Table: mean nearest-neighbour distance and surface energy of films that contain nickel

For 13 films that contain nickel, the mean nearest-neighbour distance and surface energy were calculated with PET-OMat-S in UPET 0.3.1. The results are given below.

```
crystal           crystal structure    film  mean nearest-neighbour distance (Å)  surface energy (J/m²)
Al4Co2NiPt(110)              P4/mmm   9.9 Å                                 2.47                   1.72
NiCu2Pt(010)                   C2/m   6.6 Å                                 2.50                   1.97
NiPtGe2(010)                 P2_1/m   7.2 Å                                 2.39                   1.13
NiAs2(100)                     Pnnm   7.1 Å                                 2.29                   1.17
Ni2RuSi6(10-10)               P-3m1   6.7 Å                                 2.32                   1.30
FeNi2(110)                   I4/mmm   5.2 Å                                 2.47                   2.45
Al2CoNi(001)                   P2_1   4.6 Å                                 2.31                   1.78
Cs2Ni3Se4(110)                 Fmmm  10.8 Å                                 2.58                   0.56
Ni2Cu(100)                   I4/mmm   6.2 Å                                 2.41                   2.21
Ni5Pd2(100)                    C2/m   8.0 Å                                 2.48                   2.16
MgNiBi(110)            half-Heusler  11.1 Å                                 2.63                   0.79
ScNi2Si2(100)                I4/mmm   3.8 Å                                 2.31                   1.72
Al6CoNiRu(11-20)               P3m1   4.0 Å                                 2.37                   1.38
```

Sorting by mean nearest-neighbour distance does not produce any recognizable order in the surface energy. Of the crystals in the table, MgNiBi(110) has the largest mean nearest-neighbour distance, at 2.63 Å, and NiAs2(100) has the smallest mean nearest-neighbour distance, at 2.29 Å.